### Calculated mean nearest-neighbour distance and effective electron mass of single layers

This table covers 12 single layers. Their mean nearest-neighbour distance and effective electron mass were obtained from calculations with PBEsol in GPAW 26.7.0.

| crystal | mean nearest-neighbour distance (Å) | electron mass (mₑ) |
|---|---|---|
| As5P | 2.42 | 0.300 |
| InSiTe3 | 2.57 | 0.303 |
| Sn2TeSe | 2.79 | 0.101 |
| ZrHfSe4 | 2.66 | 0.296 |
| InI | 3.17 | 0.211 |
| NaNbCl6 | 2.40 | 1.813 |
| Bi3SbTe6 | 3.04 | 0.089 |
| AlSe | 2.46 | 0.336 |
| SnTe | 2.88 | 0.087 |
| BiTeI | 3.10 | 0.173 |
| Ge3SnO4 | 1.96 | 0.715 |
| InTe | 2.79 | 0.137 |

Of all entries, the largest effective electron mass belongs to NaNbCl6 (1.813 mₑ) and the smallest effective electron mass to SnTe (0.087 mₑ). On the whole, the effective electron mass falls as the mean nearest-neighbour distance rises, though the trend admits exceptions. InI has a larger mean nearest-neighbour distance than Sn2TeSe (3.17 Å against 2.79 Å), yet its effective electron mass is larger, at 0.211 mₑ against 0.101 mₑ. The tendency is also broken by BiTeI and SnTe, since the larger mean nearest-neighbour distance belongs to BiTeI (3.10 Å, against 2.88 Å for SnTe) while BiTeI has the larger effective electron mass (0.173 mₑ, against 0.087 mₑ). A close match in mean nearest-neighbour distance between As5P (2.42 Å) and NaNbCl6 (2.40 Å) does not extend to the effective electron mass, which is 0.300 mₑ and 1.813 mₑ respectively.